**A table of band gap, density and mean nearest-neighbour distance for crystals of space group I4_1/amd**

We report the band gap, density and mean nearest-neighbour distance of 6 crystals of space group I4_1/amd, calculated at the AM05 level with Quantum ESPRESSO. The formula alone determines the mean atomic mass listed in the table.

| crystal | band gap (eV) | density (g/cm³) | mean nearest-neighbour distance (Å) | mean atomic mass (u) |
|---|---|---|---|---|
| SnO2 | 1.475 | 6.03 | 2.07 | 50 |
| TiO2 | 2.127 | 3.88 | 1.93 | 27 |
| GeO2 | 2.283 | 5.47 | 1.88 | 35 |
| BiVO4 | 2.620 | 6.24 | 1.83 | 54 |
| ZrO2 | 3.893 | 4.78 | 2.07 | 41 |
| HfO2 | 4.485 | 8.33 | 2.06 | 70 |

In this set, density and mean nearest-neighbour distance appear unrelated. The series TiO2 1.93 Å, ZrO2 2.07 Å, HfO2 2.06 Å shows no steady rise or fall of mean nearest-neighbour distance down the group.

Measured band gaps are usually larger than those obtained with AM05.